## Films with (100) faces: electron affinity, ionisation energy and band gap

We calculated the electron affinity, ionisation energy and band gap of 19 films with (100) faces. The method was PBE0@PBE, and the program was GPAW 26.7.0. The atomic positions and cell shapes were taken from a prior PBE relaxation.

```
crystal	crystal structure	film	electron affinity (eV)	ionisation energy (eV)	band gap (eV)
SiO2(100)	P4_12_12	5.1 Å	1.979	10.3	8.3
SiGeO4(100)	Cmmm	12.3 Å	4.783	9.9	5.1
GeSnO4(100)	P-42_1m	4.7 Å	5.038	9.7	4.6
CaCdF4(100)	Pmmn	5.8 Å	2.410	8.9	6.5
AlNO4(100)	I-4	6.9 Å	3.592	8.7	5.1
HfO2(100)	Pca2_1	7.9 Å	2.091	8.7	6.6
BaBrCl(100)	P4/nmm	4.9 Å	1.565	8.7	7.1
YNbO4(100)	P2_1	5.2 Å	3.086	8.4	5.3
MgZnO2(100)	Pmn2_1	5.0 Å	2.862	7.5	4.7
YClO(100)	P4/nmm	9.8 Å	1.034	7.5	6.5
NaAuO2(100)	C2/m	6.0 Å	3.762	7.4	3.6
Al2SeS(100)	Pmn2_1	7.5 Å	3.773	6.8	3.0
GaIn2N3(100)	Cmc2_1	10.4 Å	4.329	6.2	1.9
BaLaGaO4(100)	I4mm	4.0 Å	1.139	5.9	4.7
Ga3As2P(100)	Imm2	8.0 Å	3.340	5.8	2.5
Na4ZrCO6(100)	C2	4.7 Å	1.146	5.8	4.6
SrCaH4(100)	Pmn2_1	7.5 Å	0.524	5.4	4.8
SiGe(100)	C2/m	11.9 Å, H-capped	2.897	5.1	2.2
KLaPdO3(100)	C2/m	6.5 Å	1.772	4.6	2.8
```

The band gap of SiO2(100) is the largest in this set, at 8.3 eV. At the other end, GaIn2N3(100) has a band gap of 1.9 eV. There is a tendency for band gap and ionisation energy to move in the same direction. Crystals with a larger band gap mostly show a higher ionisation energy. YClO(100) and GeSnO4(100) run against this trend. YClO(100) has the larger band gap (6.5 eV against 4.6 eV). Yet its ionisation energy is lower, at 7.5 eV against 9.7 eV. Averaged over the 3 crystals that contain gallium, the band gap is 3.0 eV. Averaged over the rest, it is 5.0 eV.